### The minimum optical phonon frequency, elastic constant C44 and volume per atom of crystals of space group P3m1

The minimum optical phonon frequency, elastic constant C44 and volume per atom of 13 crystals of space group P3m1 were calculated with EAM by means of LAMMPS. The values are reported in the table below.

| crystal | min. optical phonon at Γ (cm⁻¹) | C44 (GPa) | volume per atom (Å³) |
|---|---|---|---|
| Fe3NiPdPt | 118.1 | 55.84 | 12.11 |
| AlCo2Cu | 78.4 | 33.64 | 12.35 |
| Ti2AlCu | 72.4 | 25.29 | 16.33 |
| AlNiCu2 | 66.2 | 24.99 | 12.60 |
| Ti2CuAg | 65.2 | 32.57 | 16.54 |
| Al3CuPt | 62.0 | 21.78 | 15.79 |
| CoNiPt2 | 61.3 | 60.33 | 12.96 |
| Al6NiCuPt2 | 37.1 | 20.11 | 15.84 |
| Fe2Co5Cu3 | 35.8 | 46.16 | 11.42 |
| Fe2Co7Pt | 35.2 | 56.92 | 11.55 |
| Co10NiCu | 34.9 | 61.23 | 11.17 |
| CoCu5Ag2 | 29.1 | 25.81 | 13.41 |
| Co5CuAg6 | 24.0 | 39.42 | 14.37 |

The values of the volume per atom extend from 11.17 Å³, obtained for Co10NiCu, up to 16.54 Å³, obtained for Ti2CuAg. Crystals with a larger volume per atom tend to have a lower elastic constant C44.

Comparison of Ti2CuAg with AlNiCu2 shows a departure from this pattern. The volume per atom of Ti2CuAg is larger (16.54 Å³ compared with 12.60 Å³), whereas its elastic constant C44 is higher (32.57 GPa compared with 24.99 GPa). A mean volume per atom of 11.69 Å³ is obtained for the 3 crystals that contain iron, as compared with 14.14 Å³ for the others.